**Crystals of space group Pm that contain sulfur and their band gaps**

This table covers band gaps for 8 crystals of space group Pm that contain sulfur. The numbers come from calculations. They were run in Elk with LDA. The geometries were not relaxed in this step. They had been relaxed with PBE+D3(BJ) before. The atomic mass column needs no calculation. The formula fixes it.

| crystal | band gap (eV) | mean atomic mass (u) |
|---|---|---|
| W3MoSe4S4 | 0.671 | 91.0 |
| MoSeS | 0.637 | 69.0 |
| HfPtSe2S2 | 0.321 | 99.3 |
| GeSnSe2S2 | 0.149 | 68.9 |
| ZrSnSe2S2 | 0.000 | 72.0 |
| HfSnSe2S2 | 0.000 | 86.5 |
| TaInSe2S2 | 0.000 | 86.3 |
| Pt4TeSe6S | 0.000 | 117.8 |

Compare the band gap with the mean atomic mass. No clear pattern appears. Group the crystals by whether they contain tin. The 3 that do average 0.050 eV in band gap. The others average 0.326 eV.

LDA tends to underestimate band gaps. Measured values are usually larger.